Transverse speed of sound, formation energy and lattice parameter a for a set of crystals with the cubic Laves structure

The following table contains calculated values of the transverse speed of sound, formation energy and lattice parameter a for 10 crystals with the cubic Laves structure. The calculations were carried out in the unnamed plane-wave code with PBEsol.

```
crystal  transverse speed of sound (km/s)  formation energy (eV/atom)  a (Å)
ZrZn2                               2.777                     -0.3141   7.28
HfZn2                               2.453                     -0.2366   7.23
HfCo2                               2.868                     -0.4015   6.77
TiZn2                               3.260                     -0.2164   7.02
LaPt2                               2.187                     -1.0730   7.75
ThRu2                               1.047                     -0.2768   7.57
ThPt2                               2.071                     -1.0136   7.73
NaPt2                               2.432                     -0.2884   7.48
MnCo2                               2.940                      0.1407   6.53
ScAl2                               4.919                     -0.4954   7.53
```

In this set, the formation energy is highest for MnCo2 and lowest for LaPt2, with values of 0.1407 eV/atom and -1.0730 eV/atom. For most entries, a larger lattice parameter a is accompanied by a lower formation energy. This does not hold for ThRu2 and HfCo2. The lattice parameter a of ThRu2 is larger (7.57 Å against 6.77 Å), but its formation energy is higher (-0.2768 eV/atom against -0.4015 eV/atom). Along TiZn2 -0.2164 eV/atom, ZrZn2 -0.3141 eV/atom, HfZn2 -0.2366 eV/atom, where only one element moves down its group, the formation energy does not follow a single direction.